**Computed volume per atom and formation energy across crystals of space group Cm that contain phosphorus**

The table lists volume per atom and formation energy for 15 crystals of space group Cm that contain phosphorus, calculated with PBE in CP2K. The atomic mass column needs no calculation. Each value derives from the formula.

| crystal | mean atomic mass (u) | volume per atom (Å³) | formation energy (eV/atom) |
|---|---|---|---|
| In4SbAs2P | 95.2 | 30.716 | −0.20 |
| Ga2In4As3P3 | 76.4 | 26.205 | −0.27 |
| TaWMoAsP2 | 99.6 | 15.627 | −0.50 |
| Al3In3Sb3As2P | 81.0 | 29.170 | −0.22 |
| Ga8As7P | 69.6 | 23.583 | −0.37 |
| CrWP4 | 60.0 | 13.961 | −0.39 |
| Al5GaSbP5 | 40.1 | 22.306 | −0.53 |
| Ga2In2BiP3 | 83.9 | 26.582 | −0.17 |
| Ga2In2SbP3 | 73.0 | 25.914 | −0.23 |
| Ga2In2AsP3 | 67.1 | 24.426 | −0.31 |
| Hf5P2CN2 | 99.4 | 14.340 | −1.30 |
| Al2Ga5InP8 | 47.8 | 21.677 | −0.47 |
| Ta3NbAs4P4 | 88.3 | 17.250 | −0.59 |
| Al2Ga3P5 | 41.8 | 20.942 | −0.53 |
| AlIn4Sb2P3 | 82.3 | 28.934 | −0.21 |

Sorting by volume per atom roughly sorts by formation energy too: the larger the volume per atom, the higher the formation energy, on the whole. Not every pair follows the rule. The volume per atom of Al5GaSbP5 is larger than that of CrWP4, 22.306 Å³ against 13.961 Å³, yet its formation energy, −0.53 eV/atom, is lower than that of CrWP4, −0.39 eV/atom. The volume per atom is largest for In4SbAs2P, at 30.716 Å³, and smallest for CrWP4, at 13.961 Å³.